Niobium-doped crystals compared by density of states near the Fermi level, change in volume per atom and distance to the site's neighbours

Below you'll find density of states near the Fermi level, change in volume per atom and distance to the site's neighbours for 10 niobium-doped crystals. These are calculated values (r2SCAN, run in the unnamed code).

```json
[
  {"crystal": "ZrHf2C2", "crystal structure": "R-3m", "defect": "Nb-doped, cell of 35 atoms", "DOS within 0.4 eV of the Fermi level (states/eV per atom)": 0.5, "change in volume (%)": -1.0, "mean distance to neighbours (Å)": 2.331},
  {"crystal": "HfMoC2", "crystal structure": "P-3m1", "defect": "Nb-doped, cell of 36 atoms", "DOS within 0.4 eV of the Fermi level (states/eV per atom)": 0.4, "change in volume (%)": -0.6, "mean distance to neighbours (Å)": 2.299},
  {"crystal": "HfN", "crystal structure": "rock salt", "defect": "Nb-doped, cell of 54 atoms", "DOS within 0.4 eV of the Fermi level (states/eV per atom)": 0.3, "change in volume (%)": -0.2, "mean distance to neighbours (Å)": 2.313},
  {"crystal": "TaCo3", "crystal structure": "Cu3Au type", "defect": "Nb-doped, cell of 32 atoms", "DOS within 0.4 eV of the Fermi level (states/eV per atom)": 0.8, "change in volume (%)": 0.0, "mean distance to neighbours (Å)": 2.546},
  {"crystal": "Ta2Ni3", "crystal structure": "P4/nmm", "defect": "Nb-doped, cell of 40 atoms", "DOS within 0.4 eV of the Fermi level (states/eV per atom)": 0.5, "change in volume (%)": 0.0, "mean distance to neighbours (Å)": 2.588},
  {"crystal": "Al", "crystal structure": "Immm", "defect": "Nb-doped, cell of 48 atoms", "DOS within 0.4 eV of the Fermi level (states/eV per atom)": 0.4, "change in volume (%)": 0.4, "mean distance to neighbours (Å)": 2.807},
  {"crystal": "TiC", "crystal structure": "rock salt", "defect": "Nb-doped, cell of 54 atoms", "DOS within 0.4 eV of the Fermi level (states/eV per atom)": 0.1, "change in volume (%)": 0.5, "mean distance to neighbours (Å)": 2.187},
  {"crystal": "TiB", "crystal structure": "Pnma", "defect": "Nb-doped, cell of 32 atoms", "DOS within 0.4 eV of the Fermi level (states/eV per atom)": 0.5, "change in volume (%)": 0.5, "mean distance to neighbours (Å)": 2.403},
  {"crystal": "IrWO5", "crystal structure": "Amm2", "defect": "Nb-doped, cell of 28 atoms", "DOS within 0.4 eV of the Fermi level (states/eV per atom)": 0.2, "change in volume (%)": 0.7, "mean distance to neighbours (Å)": 1.983},
  {"crystal": "VIr3", "crystal structure": "Cu3Au type", "defect": "Nb-doped, cell of 32 atoms", "DOS within 0.4 eV of the Fermi level (states/eV per atom)": 0.6, "change in volume (%)": 1.0, "mean distance to neighbours (Å)": 2.734}
]
```

Comparing the change in volume per atom with the distance to the site's neighbours across the table, there is no clear pattern.